### Elastic constant C12 and elastic constant C33 of crystals of space group P-6m2, calculated values

Here are the calculated elastic constant C12 and elastic constant C33 for 10 crystals of space group P-6m2, obtained with PET-OMat-S in UPET. The mean atomic mass is not an output of the calculations but is fixed by the formula.

| crystal | C12 (GPa) | mean atomic mass (u) | C33 (GPa) |
|---|---|---|---|
| LiMg7 | 21.2 | 22 | 62.27 |
| La4TiAs4C | 69.0 | 92 | 81.65 |
| Sc7V | 52.8 | 46 | 95.97 |
| Ti2AlAs3 | 52.8 | 58 | 156.78 |
| Cd2Ni6HgPb3 | 75.2 | 117 | 157.60 |
| Al6NiCu | 136.4 | 36 | 159.29 |
| Hf4AlInC2 | 66.4 | 110 | 244.13 |
| Cu6RhIr | 160.5 | 85 | 274.98 |
| Co4WMo | 130.4 | 86 | 351.08 |
| NbRu4MoC6 | 241.5 | 55 | 733.07 |

There is a tendency for the elastic constant C33 to be higher in crystals whose elastic constant C12 is higher. La4TiAs4C and Ti2AlAs3 go against this. The elastic constant C12 of La4TiAs4C is higher (69.0 GPa against 52.8 GPa), but its elastic constant C33 is lower (81.65 GPa against 156.78 GPa). Of the crystals in the table, NbRu4MoC6 has the highest elastic constant C12, 241.5 GPa, and LiMg7 the lowest elastic constant C12, 21.2 GPa.